Crystals of space group R3m that contain copper: calculated shear modulus and elastic constant C44

For 10 crystals of space group R3m that contain copper, the shear modulus and elastic constant C44 were calculated with EAM using LAMMPS, and the results are collected in the table below.

| crystal | shear modulus (GPa) | C44 (GPa) |
|---|---|---|
| AlCu3Ag | 27.2 | 26 |
| Al4NiCu2 | 28.2 | 30 |
| NiCu2Ag | 28.2 | 26 |
| AlNiCu3 | 29.1 | 21 |
| Al2CuAg2 | 33.7 | 30 |
| Cu4Ag3Pt | 36.5 | 33 |
| NiCu2Pt | 47.7 | 43 |
| CoCu2Pt2 | 49.8 | 45 |
| CoNi3Cu4 | 69.5 | 59 |
| Co2Ni3Cu2 | 70.6 | 60 |

The elastic constant C44 and the shear modulus broadly move together: crystals with a higher elastic constant C44 mostly show a higher shear modulus. Compare AlCu3Ag with AlNiCu3: the former has the higher elastic constant C44, at 26 GPa against 21 GPa, but its shear modulus of 27.2 GPa is lower than the 29.1 GPa of AlNiCu3.